The following data cover 9 point defects in crystals that contain iodine. For each, the table gives the gap between filled and empty levels, maximum shift of a host atom and defect formation energy, calculated with r2SCAN+D3(BJ) in VASP 6.6.1.

<table>
<tr><th>crystal</th><th>crystal structure</th><th>defect</th><th>gap between filled and empty levels (eV)</th><th>max. shift of a host atom (Å)</th><th>defect formation energy (eV)</th></tr>
<tr><td>BiTeI</td><td>P3m1</td><td>I-on-Te antisite, cell of 27 atoms</td><td>0.00</td><td>0.1</td><td>0.5</td></tr>
<tr><td>Cd2I3Cl</td><td>R-3m</td><td>Cl-on-I antisite, cell of 24 atoms</td><td>2.46</td><td>0.1</td><td>-0.6</td></tr>
<tr><td>ZrIN</td><td>R-3m</td><td>Zr vacancy, cell of 23 atoms</td><td>0.00</td><td>0.2</td><td>10.5</td></tr>
<tr><td>BiI</td><td>C2/m</td><td>I vacancy (site 2 of 2), cell of 23 atoms</td><td>0.00</td><td>0.4</td><td>1.2</td></tr>
<tr><td>Mg3ICl5</td><td>P31m</td><td>Cu interstitial, cell of 28 atoms</td><td>0.86</td><td>0.4</td><td>3.8</td></tr>
<tr><td>SbSI</td><td>Pnma</td><td>S vacancy, cell of 23 atoms</td><td>1.73</td><td>0.5</td><td>1.6</td></tr>
<tr><td>SbSeI</td><td>Pnma</td><td>F interstitial, cell of 25 atoms</td><td>0.00</td><td>0.5</td><td>-1.7</td></tr>
<tr><td>BiSI</td><td>Pnma</td><td>S interstitial, cell of 25 atoms</td><td>1.51</td><td>0.7</td><td>1.3</td></tr>
<tr><td>BiSeI</td><td>Pnma</td><td>Se interstitial, cell of 25 atoms</td><td>1.26</td><td>0.8</td><td>1.5</td></tr>
</table>

No clear connection between the gap between filled and empty levels and the maximum shift of a host atom can be seen in these data. All defects considered here carry no charge. Their energies refer to atoms exchanged with the pure elements.